## Crystals of space group R3m: minimum optical phonon frequency, elastic constant C11, elastic constant C13 and bulk modulus

The 14 crystals of space group R3m in the table are listed with their minimum optical phonon frequency, elastic constant C11, elastic constant C13 and bulk modulus. These were obtained from calculations with PET-OMAD-S in UPET 0.3.1.

```
crystal      min. optical phonon at Γ (cm⁻¹)  C11 (GPa)  C13 (GPa)  bulk modulus (GPa)
BaSrIN                                 54.84       69.9       22.4                  39
MgZnTe2                                38.40       64.1       26.5                  40
ZnHg7Te5Se3                            11.59       66.0       31.0                  44
InAlSb2                                44.33       84.1       26.1                  47
Ga3InSb3P                              45.59       90.5       31.0                  52
Cd7SeS6                                20.41       86.3       42.8                  59
Al2Ga3Sb3P2                            33.35      104.4       33.3                  60
InB3Sb4                                32.51      129.6       42.8                  65
Mg2Cd6Se5S3                            29.67      114.3       50.6                  71
AlAgAu                                 64.31      123.9       99.9                 109
Si3Sn2C5                               75.47      340.2       66.4                 173
GaBN2                                 260.71      383.8      112.7                 242
NbVBC                                 190.97      466.0      167.5                 258
TiTa2NbC4                              92.11      474.1      199.0                 278
```

Crystals with a higher bulk modulus mostly have a higher elastic constant C13 as well. InAlSb2 and MgZnTe2 run against this tendency. InAlSb2 has the higher bulk modulus, 47 GPa against 40 GPa, but its elastic constant C13, 26.1 GPa, is lower than the 26.5 GPa of MgZnTe2. The bulk modulus ranges from 39 GPa for BaSrIN to 278 GPa for TiTa2NbC4. Of the crystals in the table, 3 contain carbon. Their mean bulk modulus is 236 GPa, against 75 GPa for the remaining ones.